## Calculated Debye temperature, minimum optical phonon frequency and Young's modulus of crystals that contain nitrogen

The Debye temperature, minimum optical phonon frequency and Young's modulus below were calculated for 9 crystals that contain nitrogen with MACE-MPA-0+D3(BJ), using MACE 0.3.16.

| crystal | elastic Debye temperature (K) | min. optical phonon at Γ (cm⁻¹) | Young's modulus (GPa) |
|---|---|---|---|
| SiC5N8 (R-3m) | 1141.96 | −844.75 | 385.83 |
| Zr3Si3N8 (Pm) | 308.21 | 55.19 | 55.43 |
| Hf3Si3N8 (R3) | 486.42 | 84.76 | 213.82 |
| AlGa3In2N6 (Cm) | 524.52 | 86.57 | 209.16 |
| Y2Sc2AlN5 (R-3m) | 728.82 | 92.75 | 317.22 |
| YSc4In2N7 (Cm) | 654.75 | 102.63 | 298.64 |
| Cd2SiGeN4 (I-4) | 457.15 | 105.04 | 169.65 |
| ScAl5N6 (R32) | 837.12 | 132.18 | 274.87 |
| Ca2SiGeN4 (I-4) | 570.41 | 145.68 | 161.87 |

The Young's modulus is highest for SiC5N8, at 385.83 GPa, and lowest for Zr3Si3N8, at 55.43 GPa. By and large, the crystals with the higher Young's modulus are also those with the higher Debye temperature.

Compare Hf3Si3N8 with Ca2SiGeN4. With 213.82 GPa, Hf3Si3N8 has the higher Young's modulus (against 161.87 GPa), yet its Debye temperature of 486.42 K is lower than the 570.41 K of Ca2SiGeN4. The 3 entries that contain scandium average 296.91 GPa in Young's modulus, against 199.29 GPa for all other entries.

The table gives imaginary frequencies with a minus sign. Their presence means that the structure is not stable in this form. Calculations of this kind leave open whether all these crystals can be made. Some of them exist only on paper.